The following table covers 10 crystals that contain aluminium. It shows their calculated mean nearest-neighbour distance and density, obtained with r2SCAN in the unnamed plane-wave code. The mean atomic mass is not a calculated result. It follows directly from the formula of each crystal.

| crystal | structure | mean atomic mass (u) | mean nearest-neighbour distance (Å) | density (g/cm³) |
|---|---|---|---|---|
| Al4CuMo | I4/mmm | 44.6 | 2.5814 | 4.23 |
| La3LuAl4O12 | Im-3m | 44.6 | 2.0316 | 6.99 |
| ScAlIn2N4 | Pmm2 | 44.7 | 2.1713 | 6.57 |
| AlFe6SnC2 | P4/mmm | 50.5 | 2.0763 | 7.39 |
| Al5Cu3Ru2 | P4/mmm | 52.8 | 2.5447 | 6.69 |
| Zr3Al2MoN2 | P3m1 | 56.5 | 2.3791 | 6.04 |
| Ti2AlRu3 | P4/mmm | 71.0 | 2.6216 | 8.40 |
| Nb3AlRu2 | P4/mmm | 84.6 | 2.7475 | 8.63 |
| Hf3AlC | Cmcm | 114.9 | 2.3947 | 11.04 |
| Hf2Al | I4/mcm | 128.0 | 2.8069 | 10.50 |

The largest mean nearest-neighbour distance in this set belongs to Hf2Al, and the smallest mean nearest-neighbour distance belongs to La3LuAl4O12. Their values are 2.8069 Å and 2.0316 Å. For most crystals here, the mean atomic mass and the mean nearest-neighbour distance change in the same direction. A higher mean atomic mass usually comes with a larger mean nearest-neighbour distance. Zr3Al2MoN2 and Al4CuMo go against this tendency. Zr3Al2MoN2 has the higher mean atomic mass of the two (56.5 u and 44.6 u), but its mean nearest-neighbour distance of 2.3791 Å is smaller than that of Al4CuMo, which is 2.5814 Å. Likewise, compare Hf3AlC with Ti2AlRu3. The mean atomic mass is higher for Hf3AlC, at 114.9 u rather than 71.0 u. The mean nearest-neighbour distance does not follow this order. It is smaller for Hf3AlC, 2.3947 Å against 2.6216 Å.

It is worth remembering that some of these crystals exist only on paper. Calculations of this kind cannot show whether all of them can be made.